We calculated the Young's modulus, elastic constant C11, minimum optical phonon frequency and elastic constant C44 of 11 crystals of three elements. The method was MACE-MPA-0, and the runs were done in MACE.

```
crystal  structure  Young's modulus (GPa)  C11 (GPa)  min. optical phonon at Γ (cm⁻¹)  C44 (GPa)
TaV3C4       Pm-3m                 463.43      674.6                            146.1        144
ZrV4N5        R-3m                 249.81      332.4                             83.5        120
FeNi2Pt       P3m1                 193.22      310.3                             74.8         60
Co4GeSn      P-6m2                 112.26      273.6                            -89.1         22
NiPdSi        P3m1                 110.14      243.8                            109.3         49
NiCu2Ag      P-3m1                 108.74      184.2                             56.5         33
CeTiS2        R-3m                 107.26      117.0                            119.6         76
Al2AsP       F-43m                 101.31      122.0                             84.7         54
Zn7HgS8       P3m1                  74.93      105.3                             43.6         25
Zr4CoAu       I422                  68.01      162.1                             56.1         28
GdAgS2         R3m                  23.96       74.1                             32.7          6
```

The minimum optical phonon frequency and the elastic constant C44 tend to move together. A higher minimum optical phonon frequency usually comes with a higher elastic constant C44. There can be exceptions. Compare NiPdSi with ZrV4N5. The minimum optical phonon frequency is 109.3 cm⁻¹ for NiPdSi and 83.5 cm⁻¹ for ZrV4N5. The elastic constant C44 is 49 GPa for NiPdSi and 120 GPa for ZrV4N5. So here the trend breaks, since the elastic constant C44 of NiPdSi is lower.

If you see a negative phonon frequency below, read it as imaginary. Imaginary frequencies mean the structure is not stable. It would not stay in this form.